## Calculated bulk modulus, elastic constant C44 and elastic constant C33 of crystals that contain lithium

We calculated the bulk modulus, elastic constant C44 and elastic constant C33 of 14 crystals that contain lithium with PET-OMat-S. The calculations used UPET 0.3.1. The table gives the results.

\begin{tabular}{lrrrr}
\hline
crystal & structure & bulk modulus (GPa) & C44 (GPa) & C33 (GPa) \\
\hline
Li4AsCl & R-3m & 19 & 8.5 & 31.7 \\
LiAlSe2 & R3m & 32 & 11.5 & 45.3 \\
Li5BrCl4 & I4/mmm & 29 & 23.8 & 47.2 \\
Li3Mg5 & P3m1 & 25 & 12.7 & 49.4 \\
NaLi2ZrCuSe4 & P-42m & 25 & 6.1 & 55.5 \\
LiMg10Pb & P-62m & 32 & 14.7 & 56.0 \\
Li2Zn & P6/mmm & 28 & 12.0 & 82.2 \\
Li4MoO4 & I4/m & 74 & 25.9 & 90.2 \\
Li4InAgGe2 & R-3m & 43 & 12.9 & 90.3 \\
LiAlC2O6 & R-3 & 76 & 20.2 & 117.4 \\
Li4Cr3NiO8 & R-3m & 122 & 33.4 & 182.7 \\
LiAgOs2O6 & R32 & 177 & 88.0 & 220.0 \\
LiMgCo12P8 & P-6m2 & 194 & 95.3 & 284.6 \\
Li2TaAsO6 & R-3 & 161 & 135.0 & 305.0 \\
\hline
\end{tabular}

- The bulk modulus largely follows the elastic constant C33. Crystals with a higher elastic constant C33 mostly show a higher bulk modulus.
- Compare NaLi2ZrCuSe4 with LiAlSe2. The elastic constant C33 of NaLi2ZrCuSe4 is higher, at 55.5 GPa against 45.3 GPa. But its bulk modulus is lower, at 25 GPa against 32 GPa.
- The highest bulk modulus in the table belongs to LiMgCo12P8 (194 GPa). The lowest bulk modulus belongs to Li4AsCl (19 GPa).